Crystals of space group Pmn2_1: band gaps

The following table gives band gaps for 9 crystals of space group Pmn2_1, as calculated by GPAW at the r2SCAN level. Before the property calculations, each structure was relaxed with rev-vdW-DF2. The mean atomic mass listed for each crystal follows directly from its formula.

```json
[
  {"crystal": "Ga2NCl", "mean atomic mass (u)": 47.23, "band gap (eV)": 2.1},
  {"crystal": "W2TeSe3", "mean atomic mass (u)": 122.03, "band gap (eV)": 1.0},
  {"crystal": "Ge2SeS", "mean atomic mass (u)": 64.07, "band gap (eV)": 1.0},
  {"crystal": "Sn2SeS", "mean atomic mass (u)": 87.11, "band gap (eV)": 0.8},
  {"crystal": "Sn2PF", "mean atomic mass (u)": 71.85, "band gap (eV)": 0.7},
  {"crystal": "Pb2SeS", "mean atomic mass (u)": 131.36, "band gap (eV)": 0.6},
  {"crystal": "Sn2AsF", "mean atomic mass (u)": 82.83, "band gap (eV)": 0.4},
  {"crystal": "CdSnTeSe", "mean atomic mass (u)": 109.42, "band gap (eV)": 0.4},
  {"crystal": "Ga2AsCl", "mean atomic mass (u)": 62.45, "band gap (eV)": 0.4}
]
```

The series Ge2SeS 1.0 eV, Sn2SeS 0.8 eV, Pb2SeS 0.6 eV differs in a single element, taken from successive rows of one group. Band gap decreases throughout. The values of mean atomic mass give no clear indication of band gap here.